The table below lists the elastic constant C13 and Young's modulus of 11 crystals that contain iridium, all calculated with PET-MAD-S 1.6 in UPET.

| crystal | structure | C13 (GPa) | Young's modulus (GPa) |
|---|---|---|---|
| La2Ga4Pd3Ir | P4mm | 99.4 | 45.81 |
| Y4Zn2CuIr | R-3m | 47.5 | 91.40 |
| ScIrSb | P-62m | 98.9 | 109.44 |
| Sc4Zn2CuIr | R-3m | 53.6 | 117.22 |
| La3AgIr8 | R3m | 121.6 | 139.57 |
| NbAl2Ir | P4/mmm | 137.9 | 150.95 |
| GaIr2Sb | P-6m2 | 91.4 | 152.74 |
| ScIrAs | P-62m | 109.3 | 171.49 |
| Cu2Ir | CdI2 type | 105.8 | 223.86 |
| Rh2IrSn | I4/mmm | 173.2 | 238.46 |
| CuIr2W | P4/mmm | 211.8 | 301.34 |

For Young's modulus, CuIr2W sits at the upper end of the table with 301.34 GPa and La2Ga4Pd3Ir at the lower end with 45.81 GPa. On the whole, crystals with a higher Young's modulus also have a higher elastic constant C13, though the rule is not strict. One pair that breaks the pattern is Sc4Zn2CuIr and La2Ga4Pd3Ir. Although Sc4Zn2CuIr has a higher Young's modulus (117.22 GPa, compared with 45.81 GPa for La2Ga4Pd3Ir), its elastic constant C13 is lower (53.6 GPa, compared with 99.4 GPa).